Calculated values of the electron affinity and surface energy are reported for 18 films with (010) faces that contain oxygen. The unnamed code was used throughout, with r2SCAN as the method.

| crystal | crystal structure | film | electron affinity (eV) | surface energy (J/m²) |
|---|---|---|---|---|
| HfO2(010) | P2_1/c | 10.4 Å | 1.5 | 2.8 |
| Li3Al2GaO6(010) | C2/m | 4.3 Å | 2.6 | 2.4 |
| SiO2(010) | Pna2_1 | 10.7 Å | 3.8 | 2.2 |
| Na2LiRh3O6(010) | C2/m | 14.1 Å | 3.4 | 2.0 |
| ZrO2(010) | Pca2_1 | 15.2 Å | 3.4 | 1.9 |
| ZrGeO4(010) | Cmmm | 10.0 Å | 5.9 | 1.4 |
| MgZnO2(010) | Pmc2_1 | 5.6 Å | 2.9 | 1.4 |
| TiZnO3(010) | Pna2_1 | 5.1 Å | 3.4 | 1.2 |
| AlGaO3(010) | Cc | 5.6 Å | 3.6 | 1.2 |
| ScIn2Cu3O6(010) | C2/m | 4.9 Å | 3.6 | 1.1 |
| LuTaO4(010) | Pc | 10.1 Å | 3.5 | 1.0 |
| Li2O(010) | Pnma | 9.3 Å | 0.9 | 0.9 |
| Ta2O5(010) | Pmmn | 6.6 Å | 3.5 | 0.8 |
| Li2PdO2(010) | Immm | 3.8 Å | 2.2 | 0.7 |
| SrSO3(010) | P2_1/m | 15.7 Å | 1.5 | 0.7 |
| Cd2Ag3BiO6(010) | C2/m | 15.2 Å | 5.0 | 0.6 |
| NbGaO4(010) | Cmmm | 10.0 Å | 5.4 | 0.5 |
| KClO3(010) | P2_1/m | 16.8 Å | 1.3 | 0.2 |

No clear relation between the surface energy and the electron affinity is apparent in this table.